# Results for crystals that contain phosphorus: mean nearest-neighbour distance, formation energy and density

Here we collect 9 crystals that contain phosphorus and their mean nearest-neighbour distance, formation energy and density. Every value was calculated with revPBE, using VASP 6.6.1.

| crystal | mean nearest-neighbour distance (Å) | formation energy (eV/atom) | density (g/cm³) |
|---|---|---|---|
| SnPbBiP (R3m) | 2.83 | 0.219 | 6.47 |
| Sr4Sn2BiSbP4 (I4mm) | 2.72 | −0.691 | 4.75 |
| Hf2Si2PI (P4mm) | 2.69 | −0.553 | 7.57 |
| Hf2Si2PBr (P4mm) | 2.66 | −0.652 | 7.70 |
| Hf2Si2PCl (P4mm) | 2.65 | −0.743 | 7.62 |
| ZrRuP (P-62m) | 2.56 | −1.096 | 7.97 |
| HfRuP (P-62m) | 2.55 | −1.044 | 11.30 |
| TiRuP (P-62m) | 2.47 | −0.992 | 7.12 |
| NiP3 (Im-3) | 2.26 | −0.282 | 4.13 |

On the whole, the density and the formation energy move in opposite directions: a higher density tends to come with a lower formation energy. The trend breaks for Hf2Si2PBr and TiRuP. Hf2Si2PBr has a density of 7.70 g/cm³ and TiRuP one of 7.12 g/cm³, yet the formation energy is −0.652 eV/atom for Hf2Si2PBr and −0.992 eV/atom for TiRuP, so higher for Hf2Si2PBr. In terms of density, NiP3 sits at the low end with 4.13 g/cm³ and HfRuP at the high end with 11.30 g/cm³. The density increases steadily as we step down the group: TiRuP 7.12 g/cm³, ZrRuP 7.97 g/cm³, HfRuP 11.30 g/cm³.

Because revPBE usually gives slightly larger volumes than measured, the densities here are likely slightly too low.